### Results for crystals of space group C222: lattice parameters a

This table holds the calculated lattice parameters a of 7 crystals of space group C222. The calculations were done in the unnamed code at the HSE06 level. The mean atomic mass in the table is not a calculated result. It follows directly from the formula.

| crystal | mean atomic mass (u) | a (Å) |
|---|---|---|
| Mg2CdHg2Te5 | 120.02 | 6.5403 |
| Mg4Cd5HgTe10 | 106.79 | 6.5335 |
| Al5InSb6 | 81.69 | 6.2288 |
| Al5InAs6 | 58.27 | 5.7497 |
| Al5InP6 | 36.30 | 5.5431 |
| Ti3SnO8 | 32.53 | 5.3695 |
| NbMo2Si6 | 50.37 | 4.6698 |

Looking at the lattice parameter a column, the values range from 4.6698 Å for NbMo2Si6 up to 6.5403 Å for Mg2CdHg2Te5. Crystals with a higher mean atomic mass mostly have a larger lattice parameter a as well. An exception: NbMo2Si6 has a mean atomic mass of 50.37 u and Al5InP6 one of 36.30 u, so the mean atomic mass of NbMo2Si6 is higher. Even so, the lattice parameter a of NbMo2Si6 (4.6698 Å) is smaller than that of Al5InP6 (5.5431 Å). Along Al5InP6 5.5431 Å, Al5InAs6 5.7497 Å, Al5InSb6 6.2288 Å, where one element is replaced by the next one down its group, the lattice parameter a goes up at each step.